**Formation energy, volume per atom, density and minimum optical phonon frequency computed for a set of crystals of two elements**

We calculated the formation energy, volume per atom, density and minimum optical phonon frequency of 10 crystals of two elements with PET-OMat-S. The runs were done in UPET. The table below collects the results.

```
crystal     structure  formation energy (eV/atom)  volume per atom (Å³)  density (g/cm³)  min. optical phonon at Γ (cm⁻¹)
Cr3Ge2          P-6m2                       0.071                 14.16             7.07                           109.21
V2Co     antifluorite                       0.350                 14.18             6.28                           205.83
Ti2Ni          I4/mcm                      −0.277                 14.78             5.79                           119.37
InPt3      Cu3Au type                      −0.370                 16.58            17.53                            93.69
AlAu5           P-62m                      −0.164                 17.48            16.02                            47.09
In2Co          P4/mmm                       0.012                 19.77             8.08                            72.98
Si11Sn             R3                       0.051                 21.47             2.76                            87.41
GaAs         wurtzite                      −0.328                 23.81             5.04                            52.38
NiPb2            Pnnm                       0.079                 24.13            10.85                            35.82
Si7Sn5             Cm                       0.161                 26.30             4.16                            27.63
```

We observe an inverse trend between the volume per atom and the minimum optical phonon frequency. Exceptions may occur. Compare Si11Sn with AlAu5. The volume per atom is larger for Si11Sn (21.47 Å³ against 17.48 Å³). The minimum optical phonon frequency is higher for Si11Sn (87.41 cm⁻¹ against 47.09 cm⁻¹). Cr3Ge2 and V2Co have nearly the same volume per atom, at 14.16 Å³ and 14.18 Å³. Their minimum optical phonon frequencies differ clearly, at 109.21 cm⁻¹ and 205.83 cm⁻¹.